Calculations with PET-OMat-S in UPET 0.3.1 give the defect formation energy, outward shift of the neighbours and maximum shift of a host atom of 9 point defects in crystals that contain gold, collected in the table below.

<table>
<tr><th>crystal</th><th>crystal structure</th><th>defect</th><th>defect formation energy (eV)</th><th>mean outward shift of neighbours (Å)</th><th>max. shift of a host atom (Å)</th></tr>
<tr><td>Li2AuP</td><td>P6_3/mmc</td><td>Au-on-P antisite, +1.2% biaxial strain in the (0001) plane, cell of 72 atoms</td><td>1.2</td><td>0.109</td><td>0.367</td></tr>
<tr><td>Y2CuAuSb4</td><td>P-4m2</td><td>Y-on-Cu antisite, cell of 32 atoms</td><td>−0.6</td><td>0.089</td><td>0.143</td></tr>
<tr><td>MnAlAu2</td><td>Heusler</td><td>Au-on-Al antisite, cell of 32 atoms</td><td>0.7</td><td>0.106</td><td>0.106</td></tr>
<tr><td>Li3Au</td><td>Fm-3m</td><td>Li-on-Au antisite, cell of 32 atoms</td><td>2.3</td><td>0.098</td><td>0.098</td></tr>
<tr><td>Cu3Au</td><td>Cu3Au type</td><td>Au vacancy, cell of 31 atoms</td><td>1.6</td><td>−0.077</td><td>0.077</td></tr>
<tr><td>Ba3Zn2Au2P4</td><td>P-3m1</td><td>Ba vacancy (next to 6 Au and 6 P), cell of 32 atoms</td><td>3.0</td><td>0.000</td><td>0.066</td></tr>
<tr><td>Cu2Au</td><td>CdI2 type</td><td>Cu-on-Au antisite, cell of 27 atoms</td><td>0.0</td><td>−0.048</td><td>0.057</td></tr>
<tr><td>Au</td><td>fcc</td><td>Au vacancy, cell of 26 atoms</td><td>0.2</td><td>−0.054</td><td>0.054</td></tr>
<tr><td>Ti6AgAu</td><td>Fm-3m</td><td>Ag-on-Ti antisite, cell of 32 atoms</td><td>0.4</td><td>0.006</td><td>0.026</td></tr>
</table>

As a rule, maximum shift of a host atom and outward shift of the neighbours rise together in this table. The tendency has exceptions, among them the Au vacancy in Cu3Au and the Ag-on-Ti antisite in Ti6AgAu. Although the maximum shift of a host atom of the Au vacancy in Cu3Au is larger, at 0.077 Å against 0.026 Å, its outward shift of the neighbours is smaller: −0.077 Å against 0.006 Å. Looking at outward shift of the neighbours alone, the Au-on-P antisite in Li2AuP leads with 0.109 Å, and the Au vacancy in Cu3Au trails with −0.077 Å.